## Calculated density of states near the Fermi level and substitution energy of sodium-doped crystals

The table below gives the density of states near the Fermi level and substitution energy of 8 sodium-doped crystals, all calculated with r2SCAN in VASP.

| crystal | crystal structure | defect | DOS within 0.4 eV of the Fermi level (states/eV per atom) | substitution energy (eV) |
|---|---|---|---|---|
| IrO2 | P4_2/mnm | Na-doped, cell of 24 atoms | 0.517 | 0.18 |
| HfTi2N3 | P-3m1 | Na-doped, cell of 24 atoms | 0.322 | 1.77 |
| FeNi3 | Cu3Au type | Na-doped, cell of 32 atoms | 0.599 | 2.81 |
| W | bcc | Na-doped, cell of 32 atoms | 0.401 | 3.79 |
| Zr2HfTiSi4 | Pm | Na-doped, cell of 32 atoms | 0.363 | 3.30 |
| ZrHfCN | P3m1 | Na-doped, cell of 36 atoms | 0.272 | 4.59 |
| WSi2 | I4/mmm | Na-doped, cell of 48 atoms | 0.124 | 4.30 |
| HfC | rock salt | Na-doped, cell of 32 atoms | 0.244 | 7.33 |

Na-doped FeNi3 has the highest density of states near the Fermi level in the table, at 0.599 states/eV per atom, and Na-doped WSi2 the lowest, at 0.124 states/eV per atom. Broadly, the higher the substitution energy, the lower the density of states near the Fermi level, though the rule is not strict. Na-doped W goes against this: its substitution energy is higher than that of Na-doped HfTi2N3 (3.79 eV against 1.77 eV), yet its density of states near the Fermi level is higher (0.401 states/eV per atom against 0.322 states/eV per atom). All defects here are neutral, with energies given for exchange of atoms with the pure elements.